**Data on density and Poisson's ratio for crystals of three elements**

The table below holds the density and Poisson's ratio of 16 crystals of three elements, obtained from PET-OMat-S calculations performed in UPET 0.3.1.

\begin{tabular}{lrrr}
\hline
crystal & structure & density (g/cm³) & Poisson's ratio \\
\hline
Sc3GaN4 & Cmmm & 4.8 & 0.242 \\
NbPt2Mo5 & P-4m2 & 12.5 & 0.357 \\
LiGaSi & half-Heusler & 3.4 & 0.199 \\
ZrHfSn & P-62m & 9.4 & 0.303 \\
ZrNiGe & half-Heusler & 7.3 & 0.267 \\
FeCoO3 & R-3 & 5.6 & 0.278 \\
MnFeNi & I4mm & 8.3 & 0.228 \\
Ni2RhRu & P3m1 & 10.6 & 0.321 \\
HfTaSi2 & R-3m & 9.6 & 0.363 \\
LiMgSb & half-Heusler & 3.9 & 0.298 \\
Li2CdPb & Heusler & 6.9 & 0.325 \\
TiPdSi & half-Heusler & 6.0 & 0.324 \\
TaW4Mo3 & Pm & 15.1 & 0.342 \\
MnCoPt6 & P4mm & 17.9 & 0.335 \\
Hg2TeSe & P-4m2 & 7.5 & 0.328 \\
Co2NiPd & Pmmm & 9.7 & 0.301 \\
\hline
\end{tabular}

MnCoPt6 has the highest density in the table at 17.9 g/cm³, while LiGaSi has the lowest at 3.4 g/cm³. Crystals with a higher density tend to have a higher Poisson's ratio as well. The trend does not hold for MnFeNi and LiMgSb. Although the density of MnFeNi is higher (8.3 g/cm³ versus 3.9 g/cm³), its Poisson's ratio, 0.228, is lower than that of LiMgSb, 0.298. The comparison of Co2NiPd with Li2CdPb shows the same kind of deviation, as Co2NiPd has a higher density, 9.7 g/cm³ compared with 6.9 g/cm³, and nevertheless a lower Poisson's ratio, 0.301 compared with 0.325. A mean density of 4.7 g/cm³ is found for the 3 crystals that contain lithium, against 9.6 g/cm³ for all others.